**Results for point defects in crystals that contain bismuth: outward shift of the neighbours and maximum gap near the Fermi level**

This table collects 6 point defects in crystals that contain bismuth. Their outward shift of the neighbours and maximum gap near the Fermi level were calculated with the unnamed code at the PBE+D3(BJ) level.

\begin{tabular}{lrrrr}
\hline
crystal & crystal structure & defect & mean outward shift of neighbours (Å) & max. gap near the Fermi level (eV) \\
\hline
Bi4Te2Se & R-3m & Bi-on-Te antisite, cell of 28 atoms & -0.06 & 0.21 \\
Bi4Te3S3 & P2/m & S-on-Te antisite (3-fold site), cell of 30 atoms & -0.03 & 0.29 \\
Bi4Te3Se3 & Pm & Bi vacancy (site 6 of 8), cell of 39 atoms & -0.24 & 0.30 \\
Bi2TeSe2 & R-3m & Se vacancy, cell of 34 atoms & -0.13 & 0.38 \\
Bi2SeO5 & Aem2 & O vacancy (site 4 of 6), cell of 31 atoms & -0.17 & 1.56 \\
Bi2I5Br & Cm & Br-on-I antisite (site 1 of 3), cell of 24 atoms & -0.02 & 2.18 \\
\hline
\end{tabular}

Of all entries, the Bi vacancy in Bi4Te3Se3 has the smallest outward shift of the neighbours and the Br-on-I antisite in Bi2I5Br the largest, at -0.24 Å and -0.02 Å respectively. In this table, maximum gap near the Fermi level and outward shift of the neighbours do not appear to be related in any clear way.